Here are 15 crystals of space group R-3m. For each one the table gives the density and volume per atom. These are calculated values, from PBEsol runs in GPAW.

| crystal | density (g/cm³) | volume per atom (Å³) |
|---|---|---|
| NaIF2 | 3.482 | 22.40 |
| Li4AlCu2Ag | 4.382 | 13.72 |
| CsAgH2 | 6.139 | 16.42 |
| Al4CoNiRu2 | 7.158 | 12.40 |
| Zn5Ga3 | 7.188 | 15.48 |
| Y4Hf3SnO14 | 7.289 | 12.78 |
| ZnCdTe2 | 7.301 | 24.62 |
| TlCuF4 | 7.375 | 12.91 |
| Al2NiCu5 | 7.508 | 11.90 |
| CuSn | 8.332 | 18.16 |
| ZnPd | 10.074 | 14.16 |
| TaV | 12.002 | 16.04 |
| MnGa2Pt4Re | 16.250 | 14.83 |
| W2N | 17.733 | 11.91 |
| ReW4 | 19.775 | 15.48 |

Sorting by density does not sort by volume per atom. In this set they seem unrelated. Density is mass per atom over volume per atom. Using u and Å³, the conversion factor to g/cm³ is 1.6605.

Zn5Ga3 has a density of 7.188 g/cm³, and ZnCdTe2 one of 7.301 g/cm³. That is nearly the same. Yet the volume per atom is 15.48 Å³ for Zn5Ga3 and 24.62 Å³ for ZnCdTe2. The mean volume per atom is 12.67 Å³ for the 3 crystals that contain aluminium, and 16.27 Å³ for the rest. Calculations like these do not tell us whether every crystal here can be made. Some exist only on paper.